Results for crystals that contain germanium: volumes per atom

Listed in the table are the volumes per atom of 12 crystals that contain germanium, computed with r2SCAN using the VASP code. Unlike the other columns, the mean atomic mass needs no calculation of this kind, since it is fixed by the formula.

\begin{tabular}{lrr}
\hline
crystal & volume per atom (Å³) & mean atomic mass (u) \\
\hline
Si7GeC8 (Cm) & 10.52 & 23 \\
SiGe3C4 (P-43m) & 11.62 & 37 \\
Mo6SiGe (Pm-3) & 14.85 & 85 \\
TiMoGe4 (P2/c) & 15.51 & 72 \\
Ru2SiGe3 (P3m1) & 16.96 & 75 \\
PtGe2 (Cmce) & 17.48 & 113 \\
ZrAgGe2 (P4/nmm) & 18.05 & 86 \\
Ca3GeN (Pm-3m) & 22.15 & 41 \\
Si2Ge3Pb (Pmn2\_1) & 24.27 & 80 \\
SiGeSn2 (C2/m) & 27.86 & 85 \\
Ge3SnTe4 (P4/mmm) & 28.09 & 106 \\
GeSnBiSb3Te8 (Pm) & 32.51 & 128 \\
\hline
\end{tabular}

At one end of the range is GeSnBiSb3Te8, whose volume per atom is largest in the table at 32.51 Å³, and at the other end is Si7GeC8, whose volume per atom is smallest, at 10.52 Å³. The volume per atom follows the mean atomic mass fairly well here. In most pairs of crystals, the one with the higher mean atomic mass also has the larger volume per atom. Look at Mo6SiGe and Ca3GeN to see that the rule is not strict: Mo6SiGe has a higher mean atomic mass (85 u against 41 u), but a smaller volume per atom (14.85 Å³ against 22.15 Å³). The mean atomic mass of ZrAgGe2, 86 u, is close to the 85 u of SiGeSn2, but the two crystals are clearly apart in volume per atom, with 18.05 Å³ and 27.86 Å³. The 3 crystals that contain tin have a mean volume per atom of 29.49 Å³, while the rest average 16.82 Å³.